Computed band gap, effective hole mass and effective electron mass, crystals that contain gallium

Below are 14 crystals that contain gallium with their band gap, effective hole mass and effective electron mass, all calculated with MS2 using GPAW 26.7.0. The structures had been relaxed beforehand with a different method, PBEsol.

| crystal | structure | band gap (eV) | hole mass (mₑ) | electron mass (mₑ) |
|---|---|---|---|---|
| GaAlSb2 | P3m1 | 0.5 | 0.132 | 0.1 |
| Ga3AlN4 | P-43m | 2.5 | 0.443 | 0.2 |
| Ga2CoO4 | spinel | 1.4 | 2.979 | 0.3 |
| GaAlN2 | P-4m2 | 3.1 | 0.500 | 0.2 |
| Al6GaBAs8 | P3m1 | 0.6 | 0.263 | 0.2 |
| Ga5InSb2AsP3 | Pm | 0.6 | 0.139 | 0.1 |
| Ga5InSb3P3 | Pm | 0.5 | 0.125 | 0.1 |
| AlGaIn2S6 | R3 | 1.5 | 0.671 | 0.1 |
| GaCuS2 | P6_3/mmc | 0.8 | 0.636 | 0.3 |
| Ga3AsP2 | Cm | 1.5 | 0.235 | 0.2 |
| GaAlP2 | P3m1 | 1.9 | 0.349 | 0.3 |
| AlGa4InN6 | Cm | 1.7 | 0.489 | 0.2 |
| AlGa2As3 | Cm | 1.2 | 0.167 | 0.1 |
| Al3GaO6 | R3 | 5.2 | 1.805 | 0.4 |

- Ga2CoO4 has the largest effective hole mass in the table, 2.979 mₑ. Ga5InSb3P3 has the smallest effective hole mass, 0.125 mₑ.
- As a tendency, the effective hole mass is larger where the effective electron mass is larger.
- The tendency does not hold for Al6GaBAs8 against AlGaIn2S6. With an effective electron mass of 0.2 mₑ against 0.1 mₑ, Al6GaBAs8 still has an effective hole mass of 0.263 mₑ, which is smaller than the 0.671 mₑ of AlGaIn2S6.